### The mean nearest-neighbour distance and density of crystals that contain rhenium from calculation

Calculations with SIESTA at the LDA level supply the mean nearest-neighbour distance and density of the 9 crystals that contain rhenium assembled in the table. The mean atomic mass requires no calculation, since it is fixed by the formula of each crystal.

| crystal | structure | mean nearest-neighbour distance (Å) | density (g/cm³) | mean atomic mass (u) |
|---|---|---|---|---|
| Mn3Pt2Re3 | P-6m2 | 2.53 | 17.777 | 139.2 |
| TaReSe4 | P2/m | 2.55 | 9.534 | 113.8 |
| NbReSe3S | P3m1 | 2.50 | 7.833 | 91.3 |
| TaRe2Mo2P5 | Amm2 | 2.43 | 10.596 | 90.0 |
| Mn2ReSi | Heusler | 2.46 | 11.778 | 81.0 |
| ReMoS4 | P-6m2 | 2.39 | 6.896 | 68.4 |
| ReMo3S8 | Imm2 | 2.38 | 6.068 | 60.9 |
| ReW3O12 | I4mm | 1.85 | 7.180 | 58.1 |
| Re2MoO9 | P4/mmm | 1.86 | 6.491 | 51.0 |

The data suggest that the mean atomic mass is generally higher in crystals whose density is higher. One pair that goes against it is Mn2ReSi and TaReSe4. Although Mn2ReSi has the higher density, 11.778 g/cm³ compared with 9.534 g/cm³, its mean atomic mass of 81.0 u is lower than the 113.8 u of TaReSe4. The atoms of TaReSe4 are heavier on average than those of Mn2ReSi, yet TaReSe4 is the less dense crystal. The explanation lies in the volume per atom, which is 19.8 Å³ for TaReSe4 and only 11.4 Å³ for Mn2ReSi. The 3 crystals that contain sulfur have a mean density of 6.932 g/cm³, compared with 10.559 g/cm³ for the remainder. Of the crystals in the table, Mn3Pt2Re3 has the highest density, at 17.777 g/cm³, while ReMo3S8 has the lowest, at 6.068 g/cm³.